The data set covers 17 crystals of space group P3m1. For each of them the formation energy, elastic constant C44 and mean nearest-neighbour distance were calculated in UPET 0.3.1 with PET-OMat-S, and the results are listed in the table.

| crystal | formation energy (eV/atom) | C44 (GPa) | mean nearest-neighbour distance (Å) |
|---|---|---|---|
| ZnSiN2 | -0.52 | 73 | 1.79 |
| HfSi3Ge2C2 | 0.16 | 45 | 2.13 |
| TaMoN | -0.49 | 61 | 2.15 |
| NbW2C2N | -0.44 | 222 | 2.20 |
| Be2CdHgS4 | -0.57 | 25 | 2.26 |
| ZnBeTeSe | -0.56 | 26 | 2.36 |
| Co6Ni5Cu | 0.00 | 69 | 2.46 |
| Co8NiRu | 0.05 | 84 | 2.47 |
| Al3SbAsP | -0.36 | 32 | 2.47 |
| GaIn2P3 | -0.27 | 31 | 2.48 |
| AlCoNi | -0.15 | 71 | 2.49 |
| GaIn2As3 | -0.24 | 25 | 2.59 |
| ScAlIn2As4 | -0.42 | 14 | 2.60 |
| Al3Ga2InSb6 | -0.12 | 21 | 2.71 |
| MnCdTe2 | -0.28 | 10 | 2.77 |
| GaIn2Sb3 | -0.10 | 16 | 2.78 |
| KNaGe7 | 0.04 | 13 | 2.82 |

The elastic constant C44 is highest for NbW2C2N, with 222 GPa, and lowest for MnCdTe2, with 10 GPa. Across the table, crystals with a larger mean nearest-neighbour distance tend to have a lower elastic constant C44, although the trend is not strict. An example that runs the other way is AlCoNi, whose mean nearest-neighbour distance of 2.49 Å is larger than the 2.26 Å of Be2CdHgS4, while its elastic constant C44, 71 GPa, is higher than the 25 GPa found for Be2CdHgS4. A further exception is Co8NiRu, which has a larger mean nearest-neighbour distance than HfSi3Ge2C2 (2.47 Å against 2.13 Å), yet its elastic constant C44, at 84 GPa, is higher than that of HfSi3Ge2C2, which is 45 GPa. The 3 crystals that contain nitrogen have a mean elastic constant C44 of 119 GPa, compared with 34 GPa for the rest.